For each of 6 crystals that contain fluorine, the formation energy, degree of spin polarisation near the Fermi level, net spin moment per atom and density of states near the Fermi level were calculated with PBEsol using GPAW 26.7.0 and are given in the table below.

| crystal | structure | formation energy (eV/atom) | degree of spin polarisation (%) | net moment per atom (μB) | DOS within 0.2 eV of the Fermi level (states/eV per atom) |
|---|---|---|---|---|---|
| KNa2VF6 | Fm-3m | -2.642 | 100.00 | 0.200 | 0.7 |
| K2RhF6 | P-3m1 | -2.182 | 97.74 | 0.111 | 0.8 |
| Rb2HgMoF6 | Fm-3m | -2.265 | 100.00 | 0.200 | 0.8 |
| Cs2NaMnF6 | Fm-3m | -2.667 | 100.00 | 0.400 | 0.5 |
| K3CoF6 | Fm-3m | -2.385 | 99.99 | 0.400 | 0.8 |
| VPF | Cmmm | -1.155 | 60.61 | 0.366 | 0.6 |

The extremes of formation energy are -1.155 eV/atom for VPF and -2.667 eV/atom for Cs2NaMnF6. Most crystals with a higher degree of spin polarisation near the Fermi level show a lower formation energy. The tendency does not hold for Rb2HgMoF6 and K3CoF6. Although Rb2HgMoF6 has the higher degree of spin polarisation near the Fermi level, 100.00 % against 99.99 %, its formation energy of -2.265 eV/atom is higher than the -2.385 eV/atom of K3CoF6.

Whether all listed crystals can be made is not established by these calculations. Some are known only on paper.